# Computed minimum direct gap and volume per atom for crystals that contain arsenic

The minimum direct gap and volume per atom shown here for 18 crystals that contain arsenic come from r2SCAN+D4 calculations run in the unnamed plane-wave code. The mean atomic mass column comes straight from the chemical formula, not from the calculations.

<table>
<tr><th>crystal</th><th>mean atomic mass (u)</th><th>minimum direct gap (eV)</th><th>volume per atom (Å³)</th></tr>
<tr><td>Al2AsP (P3m1)</td><td>40.0</td><td>2.41</td><td>21.488</td></tr>
<tr><td>AlGaAsP (Cm)</td><td>50.7</td><td>2.10</td><td>21.351</td></tr>
<tr><td>Ga5As2P3 (R3m)</td><td>59.1</td><td>1.64</td><td>20.965</td></tr>
<tr><td>GaAlAs2 (P-4m2)</td><td>61.6</td><td>1.61</td><td>22.576</td></tr>
<tr><td>Al3In2As3P2 (R3m)</td><td>59.7</td><td>1.42</td><td>23.772</td></tr>
<tr><td>GaAlAs2 (R3m)</td><td>61.6</td><td>1.41</td><td>22.575</td></tr>
<tr><td>AlIn2AsP2 (P3m1)</td><td>65.6</td><td>1.17</td><td>24.521</td></tr>
<tr><td>GaAs (zinc blende)</td><td>72.3</td><td>1.06</td><td>22.467</td></tr>
<tr><td>AlBAs2 (R3m)</td><td>46.9</td><td>0.91</td><td>18.124</td></tr>
<tr><td>As2Se3 (C2/m)</td><td>77.4</td><td>0.84</td><td>24.332</td></tr>
<tr><td>Al5Ga3As4P4 (Cm)</td><td>48.0</td><td>0.70</td><td>21.898</td></tr>
<tr><td>In2AsP (I-42d)</td><td>83.9</td><td>0.60</td><td>26.809</td></tr>
<tr><td>Al2Ga3SbAs4 (R3m)</td><td>68.5</td><td>0.47</td><td>23.718</td></tr>
<tr><td>Ga2AgAsSe2 (I-4m2)</td><td>80.0</td><td>0.40</td><td>23.904</td></tr>
<tr><td>Al5Ga3Sb4As4 (Cm)</td><td>70.7</td><td>0.40</td><td>26.246</td></tr>
<tr><td>AlInSbAs (P3m1)</td><td>84.6</td><td>0.39</td><td>28.585</td></tr>
<tr><td>GaIn3As4 (Pmm2)</td><td>89.2</td><td>0.24</td><td>26.672</td></tr>
<tr><td>Ga5SbAsP3 (R3m)</td><td>63.8</td><td>0.19</td><td>22.081</td></tr>
</table>

Among these, AlInSbAs has the largest volume per atom (28.585 Å³) and AlBAs2 has the smallest volume per atom (18.124 Å³). The mean atomic mass and the volume per atom mostly move together, so a higher mean atomic mass usually means a larger volume per atom. GaAs doesn't follow this tendency: its mean atomic mass is higher than that of Al3In2As3P2 (72.3 u against 59.7 u), yet its volume per atom is smaller (22.467 Å³ against 23.772 Å³).